### Minimum direct gaps across crystals of three elements

We look at 7 crystals of three elements. Their minimum direct gaps were calculated with revPBE. The code was PySCF 2.15.1. The structures used here come from an earlier relaxation with PBEsol. Mean atomic mass comes from the formula alone. No calculation is needed.

```
crystal,structure,mean atomic mass (u),minimum direct gap (eV)
B3SbAs2,P3m1,51,1.643
SrSnO3,cubic perovskite,51,1.892
Al3As2P,P3m1,44,2.201
SrTiO3,cubic perovskite,37,2.236
LuAl3N4,P3m1,39,3.042
SrZrO3,cubic perovskite,45,3.678
SrHfO3,cubic perovskite,63,4.264
```

The minimum direct gap ranges from 1.643 eV for B3SbAs2 to 4.264 eV for SrHfO3. Sorting by minimum direct gap gives no clear order in mean atomic mass. The two look unrelated in this set.